# Calculated formation energy and mean nearest-neighbour distance of crystals of two elements

This table gives the formation energy and mean nearest-neighbour distance of 13 crystals of two elements. The figures were calculated, using PBEsol within the unnamed code. The mean atomic mass is simply read off from the formula of each crystal, not obtained from the calculations.

```
crystal	formation energy (eV/atom)	mean atomic mass (u)	mean nearest-neighbour distance (Å)
AlAu4 (R-3m)	-0.152	163	2.72
ScOs2 (P6_3/mmc)	-0.355	142	2.68
Nb4W3 (R-3m)	0.356	132	2.73
W2Mo3 (Fmmm)	-0.005	131	2.71
Cu5Pt3 (R-3m)	-0.117	113	2.61
Ge3Pb (P3m1)	0.222	106	2.55
In3Ni (P6_3/mmc)	0.118	101	2.58
TaC (P6_3mc)	-0.046	96	2.07
TiIn (Pmma)	-0.153	81	2.87
CoCu4 (I4/m)	0.132	63	2.49
Ge11C3 (Cm)	0.393	60	2.13
LaSc7 (P-6m2)	0.042	57	3.23
V5S4 (I4/m)	-1.062	43	2.32
```

We find no clear pattern linking the formation energy to the mean nearest-neighbour distance in this set. The highest formation energy in the table belongs to Ge11C3, at 0.393 eV/atom, and the lowest to V5S4, at -1.062 eV/atom.